Calculated defect formation energy and maximum shift of a host atom of point defects in crystals that contain germanium

For 10 point defects in crystals that contain germanium, the defect formation energy and maximum shift of a host atom were calculated with PET-OMat-S in UPET. The results follow.

```
crystal	crystal structure	defect	defect formation energy (eV)	max. shift of a host atom (Å)
SiGeO4	P2_1/c	Ge-on-Si antisite, cell of 36 atoms	3.062	0.090
Si2GeN4	P1	N vacancy (site 6 of 16), cell of 27 atoms	5.021	0.051
Si13Ge3	R3m	Si-on-Ge antisite (site 3 of 3), cell of 32 atoms	0.001	0.042
Si4Ge	Imma	Si-on-Ge antisite, cell of 30 atoms	-0.076	0.038
GeC	zinc blende	C interstitial, cell of 55 atoms	5.222	0.642
Ge4Sn	C2/m	H interstitial, cell of 31 atoms	0.867	0.524
SiGe4Sn3	Cm	Sn-on-Si antisite, cell of 32 atoms	0.008	0.222
Ge2Sn3C	P3m1	Sn vacancy (next to 1 C), cell of 23 atoms	2.064	0.624
Si5Ge3	Pm	Ge vacancy (site 1 of 3), cell of 31 atoms	3.212	0.511
SiGe	Imm2	Si-on-Ge antisite (site 4 of 5), cell of 50 atoms	-0.066	0.041
```

A higher defect formation energy generally goes with a larger maximum shift of a host atom. The trend does not hold for the N vacancy in Si2GeN4 against the H interstitial in Ge4Sn. Although the N vacancy in Si2GeN4 has a higher defect formation energy, 5.021 eV compared with 0.867 eV, its maximum shift of a host atom of 0.051 Å is smaller than the 0.524 Å of the H interstitial in Ge4Sn. The Ge vacancy in Si5Ge3 and the Sn vacancy in Ge2Sn3C form a further exception. Although the Ge vacancy in Si5Ge3 has a higher defect formation energy (3.212 eV, compared with 2.064 eV for the Sn vacancy in Ge2Sn3C), its maximum shift of a host atom is smaller: 0.511 Å, compared with 0.624 Å. All defects are taken as neutral, and their energies are for atoms exchanged with the pure elements.